For 9 crystals that contain bismuth, the table gives the volume per atom, density and band gap that the unnamed code yields at the rVV10 level.

```
crystal,structure,volume per atom (Å³),density (g/cm³),band gap (eV)
BiI,C2/m,41.2,6.76,0.418
BiTeI,P6_3mc,39.2,6.54,1.031
BiBr,C2/m,35.5,6.75,0.289
BiCl,C2/m,31.8,6.38,0.189
Y2Bi2Te3S3,Pm,30.9,5.78,0.556
BiSe2,C2/m,29.1,6.99,0.583
Al4BiSb3,I4mm,28.6,4.95,0.000
GeBi3SbSe7,P3m1,28.5,6.67,0.158
Ga4BiSb3,I4mm,27.4,6.47,0.000
```

Crystals with a larger volume per atom mostly have a larger band gap as well. An exception is BiBr, whose volume per atom of 35.5 Å³ is larger than that of BiSe2 (29.1 Å³), while its band gap, 0.289 eV, is smaller than that of BiSe2, 0.583 eV. The mean volume per atom reaches 28.2 Å³ among the 3 crystals that contain antimony and 34.6 Å³ among the rest.